Results for point defects in crystals that contain oxygen: distance to the site's neighbours and maximum gap near the Fermi level

For 9 point defects in crystals that contain oxygen, the distance to the site's neighbours and maximum gap near the Fermi level were calculated with PBE, using the unnamed code. The results are collected in the following table.

| crystal | crystal structure | defect | mean distance to neighbours (Å) | max. gap near the Fermi level (eV) |
|---|---|---|---|---|
| KCaCO3F | P-6m2 | Rb-doped, cell of 28 atoms | 2.923 | 4.368 |
| LuYAl2O6 | Imm2 | Hf-doped, cell of 40 atoms | 2.195 | 4.359 |
| Ba2TiSnO6 | Fm-3m | Nb-doped, cell of 40 atoms | 1.996 | 2.563 |
| Ga2O3 | Ia-3 | F-doped, cell of 40 atoms | 2.202 | 1.966 |
| SrWO4 | I4_1/a | P-doped, cell of 24 atoms | 2.272 | 1.728 |
| MgZnO2 | P3m1 | N-doped, cell of 36 atoms | 2.027 | 1.145 |
| Mg2Zn3O5 | R3m | 6.67% F | 2.203 | 0.829 |
| MgZn4O5 | R3m | Al-doped, cell of 30 atoms | 1.816 | 0.750 |
| MnO | R-3m | F-doped, cell of 28 atoms | 2.379 | 0.662 |

The maximum gap near the Fermi level and the distance to the site's neighbours did not show any clear connection here.